**Worked example: density, lattice parameter a and formation energy of crystals of space group R32 that contain carbon**

Here we look at 10 crystals of space group R32 that contain carbon. Their density, lattice parameter a and formation energy were calculated with MACE-MPA-0, using MACE, and are collected in the table. Keep in mind that the mean atomic mass needs no calculation of this kind, since the formula alone fixes it.

| crystal | density (g/cm³) | mean atomic mass (u) | a (Å) | formation energy (eV/atom) |
|---|---|---|---|---|
| Mo3P2C | 7.8 | 60.3 | 5.381 | -0.28 |
| Ta3C2N | 14.1 | 96.8 | 5.251 | -0.50 |
| Nb3CN2 | 7.9 | 53.1 | 5.178 | -0.73 |
| Ta3CN2 | 14.5 | 97.1 | 5.202 | -0.78 |
| Zr3CN | 6.6 | 59.9 | 5.689 | -1.11 |
| Zr3Hf3C2N2 | 9.8 | 86.1 | 5.638 | -1.14 |
| Hf3CN | 13.0 | 112.3 | 5.606 | -1.16 |
| ZnCdC2O6 | 4.5 | 29.8 | 4.849 | -1.55 |
| BaCO3 | 3.7 | 39.5 | 5.437 | -2.40 |
| Ca2SiCO6 | 2.6 | 21.6 | 5.264 | -2.63 |

Looking down the density column, the largest value belongs to Ta3CN2 (14.5 g/cm³) and the smallest to Ca2SiCO6 (2.6 g/cm³). On the whole, a higher density goes with a higher mean atomic mass in this table.

Check Ta3C2N and Hf3CN for yourself. Ta3C2N has the higher density (14.1 g/cm³, against 13.0 g/cm³ for Hf3CN), yet its mean atomic mass (96.8 u) is lower than that of Hf3CN (112.3 u). The lower density of Hf3CN comes from its volume per atom of 14.367 Å³, against 11.426 Å³ for Ta3C2N. This holds even though its atoms are heavier on average. Averaged over the 3 crystals that contain oxygen, the density is 3.6 g/cm³, against 10.5 g/cm³ for the remaining crystals.